Mean nearest-neighbour distance and density of crystals that contain iron from calculation

For 11 crystals that contain iron, the mean nearest-neighbour distance and density listed here were calculated with PBE, using SIESTA. Only the mean atomic mass was not calculated, since it follows directly from the formula. PBE usually gives volumes slightly larger than measured, and so densities slightly too low.

```
crystal             mean nearest-neighbour distance (Å)  density (g/cm³)  mean atomic mass (u)
Mn3FeSi4 (R3)                                     2.285            6.022                  41.6
FeIr (R-3m)                                       2.635           15.349                 124.0
Sc6FeSb2 (P-62m)                                  2.833            4.774                  63.2
ScHf5FeSb2 (Amm2)                                 2.773           10.847                 137.4
FeNiAuPt (Pmmm)                                   2.669           14.677                 126.6
Ca2TaFeO6 (P4/mmm)                                2.085            5.561                  41.3
Fe2S3 (R-3c)                                      2.248            4.999                  41.6
BaFe2P2 (I4/mmm)                                  2.438            5.757                  62.2
NaLiFe4O6 (P-3m1)                                 2.115            4.727                  29.1
FeNi3 (Pmmn)                                      2.491            8.638                  58.0
FeNi2Pt (Pmm2)                                    2.560           12.175                  92.1
```

At the top of the range in density stands FeIr with 15.349 g/cm³, while NaLiFe4O6, with 4.727 g/cm³, sits at the bottom. A higher mean atomic mass is, for the most part, accompanied by a higher density. An exception appears with Sc6FeSb2 and Mn3FeSi4. Although Sc6FeSb2 has the higher mean atomic mass (63.2 u against 41.6 u), its density of 4.774 g/cm³ is lower than the 6.022 g/cm³ of Mn3FeSi4. Although the atoms of Sc6FeSb2 are heavier than those of Mn3FeSi4, each occupies more space, 22.00 Å³ against 11.48 Å³, and this makes Sc6FeSb2 the less dense crystal. ScHf5FeSb2 and FeIr likewise run against the tendency, since ScHf5FeSb2 combines a higher mean atomic mass (137.4 u versus 124.0 u for FeIr) with a density of 10.847 g/cm³, which is lower than the 15.349 g/cm³ found for FeIr. Compared with FeIr, ScHf5FeSb2 has the heavier atoms, yet its volume per atom of 21.04 Å³, against 13.42 Å³, is enough to make it the less dense of the two. Splitting the table, the 3 crystals that contain nickel average 11.830 g/cm³ in density, and the rest 7.255 g/cm³.